Calculations with LDA in SIESTA gave the net spin moments per atom of 16 crystals that contain iron, which are listed here. The geometries used here had been relaxed with PBE. The mean atomic mass in the table is taken from the chemical formula, not from the calculations.

| crystal | mean atomic mass (u) | net moment per atom (μB) |
|---|---|---|
| Li4FeCo3O8 (R-3m) | 24 | 0.062 |
| CsRbFe4As4 (Cmmm) | 74 | 0.284 |
| FeSb2 (Pnnm) | 100 | 0.301 |
| ZnFeRuGe (I4/mmm) | 74 | 0.372 |
| FeNi2Mo2 (C2/m) | 73 | 0.386 |
| FeCo2MoP2 (P-62m) | 55 | 0.396 |
| CaZnFe4O8 (R3m) | 33 | 0.571 |
| Fe3Se2S (P-3m1) | 60 | 0.933 |
| Fe2Ni2Mo (C2/m) | 65 | 1.020 |
| FePt3 (Cu3Au type) | 160 | 1.045 |
| Fe3CoNi5Pt3 (Pmm2) | 92 | 1.229 |
| FeCo6Ni5 (P3m1) | 59 | 1.257 |
| FeNi2 (Cmcm) | 58 | 1.317 |
| MnFe2Co4Ni5 (Pmm2) | 58 | 1.392 |
| Mn3Fe2RuAs3 (Amm2) | 67 | 1.398 |
| Fe3Ni2 (C2/m) | 57 | 1.803 |

Fe3Ni2 shows the largest net spin moment per atom, 1.803 μB, while Li4FeCo3O8 shows the smallest net spin moment per atom, 0.062 μB. In these data, the mean atomic mass gives no clear indication of the net spin moment per atom. The 7 crystals that contain nickel have a mean net spin moment per atom of 1.201 μB, the others one of 0.596 μB.